We calculated the volume per atom and effective electron mass of 8 crystals that contain tungsten with r2SCAN in the unnamed code. The results are collected in the table below. Only the mean atomic mass does not come from the calculations. It is computed from the formula.

```
crystal     structure  volume per atom (Å³)  electron mass (mₑ)  mean atomic mass (u)
WPb3BrClO5       Cmcm                 19.11               1.868                 90.98
CdWPb2O6         Imm2                 14.94               1.859                 80.66
SrWS4          I4_1/a                 26.45               0.910                 66.62
ScInW2O8        P-3m1                 17.99               1.218                 54.62
MgCd2WO6         I4/m                 11.48               0.340                 52.90
W3MoO12            P4                 13.54               0.279                 52.47
WMoO6          P42_12                 13.57               0.248                 46.97
KNbWO6           Imma                 15.42               0.771                 45.76
```

When the crystals are compared by mean atomic mass, those with a higher mean atomic mass mostly also have a larger effective electron mass. W3MoO12 and KNbWO6 do not follow this tendency. W3MoO12 has the higher mean atomic mass (52.47 u against 45.76 u), but its effective electron mass is smaller (0.279 mₑ against 0.771 mₑ). Of all crystals in the table, WPb3BrClO5 has the largest effective electron mass and WMoO6 the smallest.